MACE-MPA-0+D3(BJ) calculations in MACE 0.3.16 gave the density and mean nearest-neighbour distance listed here for 20 crystals of space group P-3m1 that contain oxygen. Unlike the other columns, the mean atomic mass is taken from the formula.

| crystal | density (g/cm³) | mean nearest-neighbour distance (Å) | mean atomic mass (u) |
|---|---|---|---|
| Sr3TeO2 | 5.143 | 2.7493 | 70 |
| La2SO2 | 5.847 | 2.5296 | 68 |
| BaSr2Zr3O9 | 5.478 | 2.2550 | 49 |
| LaScO3 | 5.655 | 2.2316 | 46 |
| Ba3SrNb2O9 | 5.747 | 2.1919 | 55 |
| Hf2SnO6 | 9.750 | 2.1830 | 64 |
| ZrHf2O6 | 9.212 | 2.1829 | 60 |
| Sr3Nb2CdO9 | 5.462 | 2.1528 | 47 |
| Na3TaSb2O9 | 5.735 | 2.1297 | 42 |
| MgZnO2 | 5.227 | 2.1230 | 30 |
| Hf2TiO6 | 9.044 | 2.1137 | 56 |
| Mg2ZnO3 | 4.697 | 2.1098 | 27 |
| Sc2O3 | 4.164 | 2.1034 | 28 |
| YbGdAl2O6 | 6.676 | 1.9334 | 48 |
| ScInCu2O4 | 5.431 | 1.9217 | 44 |
| HfSb2H2O6 | 5.288 | 1.8375 | 47 |
| NaAg3C2O6 | 4.761 | 1.7061 | 39 |
| SiGeO4 | 2.393 | 1.6576 | 27 |
| Zn3H4O5 | 4.519 | 1.3604 | 23 |
| CaH2O2 | 2.307 | 1.2503 | 15 |

On the whole, the mean nearest-neighbour distance is larger where the mean atomic mass is higher. One exception is Hf2TiO6 compared with LaScO3: a higher mean atomic mass (56 u against 46 u), but a smaller mean nearest-neighbour distance (2.1137 Å against 2.2316 Å). HfSb2H2O6 and MgZnO2 are another exception: HfSb2H2O6 has the higher mean atomic mass (47 u against 30 u), but its mean nearest-neighbour distance is smaller (1.8375 Å against 2.1230 Å).